# Calculated bulk modulus, maximum zone-centre phonon frequency without LO shift and density for crystals that contain tin

Calculations with GFN1-xTB in tblite 0.8.0 were carried out for 16 crystals that contain tin, and the resulting bulk modulus, maximum zone-centre phonon frequency without LO shift and density are collected in the table. The mean atomic mass in the table is not a result of the calculations but follows directly from the formula.

```
crystal          bulk modulus (GPa)  mean atomic mass (u)  max. phonon at Γ, no LO shift (cm⁻¹)  density (g/cm³)
GeSnC14 (Amm2)                  374                 22.47                                1234.6            5.204
Si5SnN8 (F-43m)                 201                 26.51                                 831.6            4.665
Si5SnC6 (R3)                    192                 27.60                                 785.3            3.960
Si2SnC5 (P3m1)                  211                 29.37                                1037.2            4.577
Si3SnC4 (Amm2)                  194                 31.38                                 812.3            4.460
Si7Sn (Pm)                       81                 39.41                                 466.6            2.850
Si6GeSn3 (R3m)                   69                 59.73                                 450.9            3.995
Si9GeSn6 (R3m)                   60                 64.85                                 453.6            4.134
Si3Ge5Sn2 (C2)                   75                 68.48                                 350.4            4.603
Si6GeSn5 (P3m1)                  62                 69.56                                 436.5            4.360
SiGe8Sn (Cm)                     70                 72.78                                 320.1            4.889
Si3Ge4Sn3 (R3m)                  64                 73.09                                 396.0            4.660
Ge13Sn (Cm)                      69                 75.92                                 234.6            5.074
Si2GeSn5 (Cm)                    59                 90.29                                 347.8            5.149
Ge5Sn7 (Pmm2)                    64                 99.51                                 230.7            5.655
Pt7Sn (Fm-3m)                   206                185.53                                 176.8           18.513
```

Maximum zone-centre phonon frequency without LO shift and mean atomic mass run roughly against each other: the crystals with a higher maximum zone-centre phonon frequency without LO shift mostly have a lower mean atomic mass. An exception is found for Si2SnC5 and Si5SnN8: Si2SnC5 has the higher maximum zone-centre phonon frequency without LO shift of the two (1037.2 cm⁻¹ against 831.6 cm⁻¹), yet its mean atomic mass is higher (29.37 u against 26.51 u). The highest maximum zone-centre phonon frequency without LO shift in the table is found for GeSnC14 (1234.6 cm⁻¹), and the lowest maximum zone-centre phonon frequency without LO shift for Pt7Sn (176.8 cm⁻¹). A mean maximum zone-centre phonon frequency without LO shift of 967.3 cm⁻¹ is obtained for the 4 crystals that contain carbon, compared with 391.3 cm⁻¹ for the others.